**Crystals of space group P6_3mc, Poisson's ratio and elastic constant C13**

Values for Poisson's ratio and elastic constant C13 of 17 crystals of space group P6_3mc come from PET-OMat-S calculations run in UPET 0.3.1.

| crystal | Poisson's ratio | C13 (GPa) |
|---|---|---|
| CdS | 0.3487 | 36 |
| Na6MnO4 | 0.3178 | 33 |
| Ga4SbAs3 | 0.2298 | 19 |
| LiCdSb | 0.2715 | 8 |
| K6ZnTe4 | 0.3005 | 11 |
| Ge3C | 0.2662 | 53 |
| Ga4SbN3 | 0.3780 | 67 |
| Ge3Pb | 0.2717 | 24 |
| Ti2AlMoC2 | 0.2131 | 106 |
| ReBC | 0.2915 | 249 |
| VGaC2 | 0.3546 | 93 |
| Ga4SbP3 | 0.2337 | 24 |
| HfTiC2 | 0.3744 | 100 |
| SiPb3 | 0.4229 | 32 |
| ZnBeS2 | 0.2592 | 39 |
| TaAlMoC | 0.2607 | 142 |
| LiFeN | 0.3033 | 35 |

In this set, the elastic constant C13 shows no clear trend with the Poisson's ratio. ZnBeS2 and TaAlMoC have nearly the same Poisson's ratio (0.2592, 0.2607) but clearly different elastic constant C13: 39 GPa vs 142 GPa. Down the group, the Poisson's ratio goes down step by step (Ga4SbN3 0.3780, Ga4SbP3 0.2337, Ga4SbAs3 0.2298). SiPb3 has the highest Poisson's ratio (0.4229), Ti2AlMoC2 the lowest (0.2131).